We calculated the formation energy, lattice parameter a and density of 7 crystals of space group Pm-3m that contain nitrogen with PET-OMat-S in UPET 0.3.1. The table collects the results.

```
crystal,formation energy (eV/atom),a (Å),density (g/cm³)
Ti3NbN4,-1.55,4.3131,6.1
NbV3N4,-0.98,4.2363,6.6
Zr3NbN4,-1.59,4.5579,7.4
Fe3NiN,-0.07,3.7690,7.5
Zr3HfN4,-1.81,4.5801,8.8
Hf3NbN4,-1.59,4.5118,12.4
GaW3N,0.12,4.1223,15.1
```

In the table, the largest lattice parameter a belongs to Zr3HfN4 (4.5801 Å) and the smallest lattice parameter a to Fe3NiN (3.7690 Å). Where the lattice parameter a is larger, the formation energy is mostly lower. One exception is GaW3N, whose lattice parameter a (4.1223 Å) is larger than that of Fe3NiN (3.7690 Å) while its formation energy (0.12 eV/atom) is higher than that of Fe3NiN (−0.07 eV/atom). For the 4 crystals that contain niobium, the mean lattice parameter a is 4.4048 Å, compared with 4.1571 Å for the rest. For Ti3NbN4 4.3131 Å, Zr3NbN4 4.5579 Å, Hf3NbN4 4.5118 Å, where only one element changes down a group, the lattice parameter a rises at some steps and falls at others.